For 9 crystals of space group Pm, the lattice parameter b and minimum direct gap were calculated with LDA, using SIESTA, and are collected in the table below. The mean atomic mass in the table is fixed by the formula of each crystal, so no calculation is needed for it.

<table>
<tr><th>crystal</th><th>mean atomic mass (u)</th><th>b (Å)</th><th>minimum direct gap (eV)</th></tr>
<tr><td>In4Te2SeS</td><td>103.19</td><td>4.1281</td><td>0.217</td></tr>
<tr><td>Ge4Te2SeS</td><td>82.09</td><td>4.0055</td><td>0.423</td></tr>
<tr><td>GeSnSeS</td><td>75.59</td><td>3.9216</td><td>0.675</td></tr>
<tr><td>MgZn3Cd4O8</td><td>49.88</td><td>3.3385</td><td>0.334</td></tr>
<tr><td>AlGaIn2N4</td><td>47.80</td><td>3.2999</td><td>0.854</td></tr>
<tr><td>TaVO5</td><td>44.56</td><td>3.5768</td><td>1.214</td></tr>
<tr><td>TaV2SbO10</td><td>40.33</td><td>3.7374</td><td>1.561</td></tr>
<tr><td>ZnBe3O4</td><td>19.55</td><td>2.7711</td><td>3.893</td></tr>
<tr><td>MgBe3O4</td><td>14.42</td><td>2.8099</td><td>5.637</td></tr>
</table>

Of the crystals in the table, MgBe3O4 has the largest minimum direct gap (5.637 eV) and In4Te2SeS has the smallest minimum direct gap (0.217 eV). Crystals with a larger minimum direct gap tend to have a lower mean atomic mass, though not without exception.

An exception can be seen in Ge4Te2SeS and MgZn3Cd4O8. With a minimum direct gap of 0.423 eV against 0.334 eV, Ge4Te2SeS has the larger minimum direct gap, and still its mean atomic mass is higher: 82.09 u against 49.88 u for MgZn3Cd4O8. If we take only the 5 crystals that contain oxygen, the mean minimum direct gap is 2.528 eV. The crystals outside this group give a mean of 0.542 eV.